The table below lists the defect formation energy, outward shift of the neighbours, density of states near the Fermi level and maximum shift of a host atom of 7 point defects in crystals that contain sulfur, as calculated with PBE+D3(BJ) in VASP.

| crystal | crystal structure | defect | defect formation energy (eV) | mean outward shift of neighbours (Å) | DOS within 0.4 eV of the Fermi level (states/eV per atom) | max. shift of a host atom (Å) |
|---|---|---|---|---|---|---|
| NbMo3S8 | Pmm2 | S vacancy (site 3 of 4), cell of 23 atoms | 2.934 | -0.049 | 0.21 | 0.1 |
| NbW3S8 | Pmm2 | W vacancy (site 1 of 3), cell of 23 atoms | 6.402 | 0.021 | 0.55 | 0.1 |
| ReWMo2S8 | Pmm2 | Re-on-Mo antisite (site 1 of 2), cell of 24 atoms | 1.581 | -0.008 | 0.23 | 0.1 |
| NbMoS4 | Pmma | Nb vacancy, cell of 23 atoms | 6.712 | 0.035 | 0.57 | 0.1 |
| NbWSe2S2 | P3m1 | Nb vacancy, cell of 23 atoms | 4.692 | 0.020 | 0.26 | 0.1 |
| TaMoSe2S2 | P3m1 | Se-on-Mo antisite, cell of 24 atoms | 5.019 | 0.109 | 0.50 | 0.2 |
| Pt3Se4S2 | C2/m | Pt vacancy (next to 4 S and 2 Se), cell of 26 atoms | 3.079 | 0.058 | 0.36 | 0.3 |

At the extremes of the table are the Nb vacancy in NbMoS4, whose defect formation energy of 6.712 eV is the highest defect formation energy listed, and the Re-on-Mo antisite in ReWMo2S8, whose defect formation energy of 1.581 eV is the lowest defect formation energy. A higher density of states near the Fermi level is, for the most part, accompanied by a higher defect formation energy. The Re-on-Mo antisite in ReWMo2S8 departs from this trend. Its density of states near the Fermi level is higher than that of the S vacancy in NbMo3S8 (0.23 states/eV per atom against 0.21 states/eV per atom), yet its defect formation energy is lower (1.581 eV against 2.934 eV).